### Calculated net spin moment per atom and formation energy for crystals of space group Cmm2

The table below lists net spin moment per atom and formation energy for 8 crystals of space group Cmm2, calculated with PBE in GPAW. Unlike the other columns, the mean atomic mass was not calculated but derived from the formula.

```
crystal     net moment per atom (μB)  mean atomic mass (u)  formation energy (eV/atom)
HfTiTa2O8                        0.2                  59.7                     −2.8958
HfTi2VO8                         0.1                  37.8                     −2.8828
Ti2NbVO8                         0.2                  30.6                     −2.7353
HfTiV2O8                         0.2                  38.0                     −2.7094
Ta2NbVO8                         0.3                  52.8                     −2.5885
Ti2VMoO8                         0.2                  30.9                     −2.5161
Ni3Pd5                           0.5                  88.5                      0.0405
MnFe2Co8Ni                       1.8                  58.1                      0.0425
```

A higher formation energy mostly goes together with a larger net spin moment per atom in this table. An exception is found in HfTi2VO8 and HfTiTa2O8: the formation energy of HfTi2VO8 is higher (−2.8828 eV/atom against −2.8958 eV/atom), but its net spin moment per atom of 0.1 μB is smaller than the 0.2 μB of HfTiTa2O8. The net spin moment per atom ranges from 0.1 μB for HfTi2VO8 to 1.8 μB for MnFe2Co8Ni. The 5 crystals that contain titanium have a mean net spin moment per atom of 0.2 μB. The others have a mean of 0.9 μB.